**Computed Young's modulus, formation energy and bulk modulus for a set of crystals of space group Cmmm**

Listed below are 15 crystals of space group Cmmm with their Young's modulus, formation energy and bulk modulus. All values were computed with MACE-MPA-0 using MACE 0.3.16.

| crystal | Young's modulus (GPa) | formation energy (eV/atom) | bulk modulus (GPa) |
|---|---|---|---|
| ScAsO4 | 235.3 | -2.2803 | 169 |
| Ba2Cu3O5 | 118.1 | -1.5315 | 90 |
| NaLiBi2O6 | 117.5 | -1.2141 | 100 |
| GeSnS2O2 | 92.8 | -0.7886 | 79 |
| Hf3TiB4 | 235.6 | -0.3897 | 183 |
| TiTaSi2 | 171.1 | -0.3844 | 165 |
| Ta3AlC4 | 426.9 | -0.3749 | 320 |
| CaAl8CdCo2 | 94.0 | -0.2731 | 75 |
| HfTaCo4Ge4 | 152.8 | -0.2437 | 192 |
| MnNi2Pt | 222.0 | -0.1592 | 197 |
| YCo3Ni2 | 158.5 | -0.1535 | 142 |
| MnFeNi6 | 256.1 | -0.1125 | 200 |
| FeCo2Sn3 | 159.6 | -0.0684 | 118 |
| Fe2CoNi | 150.5 | 0.0007 | 152 |
| TaAg | 84.5 | 0.3553 | 133 |

A higher Young's modulus mostly goes with a higher bulk modulus in these crystals. A deviation: Ba2Cu3O5 has Young's modulus 118.1 GPa and bulk modulus 90 GPa, while TaAg has Young's modulus 84.5 GPa and bulk modulus 133 GPa. Although the Young's modulus of Ba2Cu3O5 is higher, its bulk modulus is lower. Within the table, the 4 crystals that contain tantalum show a mean bulk modulus of 202 GPa, compared with 137 GPa for those that do not. Of the crystals listed, Ta3AlC4 has the highest bulk modulus (320 GPa) and CaAl8CdCo2 the lowest (75 GPa).